I ran PBE calculations in SIESTA on 10 crystals of the Cu3Au type to get their maximum zone-centre phonon frequency without LO shift and volume per atom. The table gives the results.

| crystal | max. phonon at Γ, no LO shift (cm⁻¹) | volume per atom (Å³) |
|---|---|---|
| YAl3 | 294.89 | 19.304 |
| TiCo3 | 307.18 | 11.626 |
| Li3Pd | 439.46 | 14.809 |
| Ti3Sn | 239.19 | 18.187 |
| Ni3Cu | 244.73 | 11.116 |
| Al3In | 240.50 | 19.126 |
| Cu3Pd | 240.67 | 12.772 |
| YIn3 | 156.37 | 25.206 |
| Ag3Sb | 138.00 | 20.032 |
| LaIn3 | 138.02 | 27.715 |

As a rule, a larger volume per atom goes with a lower maximum zone-centre phonon frequency without LO shift in this table. An exception I find is Li3Pd, whose volume per atom (14.809 Å³) is larger than that of Ni3Cu (11.116 Å³) while its maximum zone-centre phonon frequency without LO shift (439.46 cm⁻¹) is higher than that of Ni3Cu (244.73 cm⁻¹). In this set the volume per atom is smallest for Ni3Cu (11.116 Å³) and largest for LaIn3 (27.715 Å³).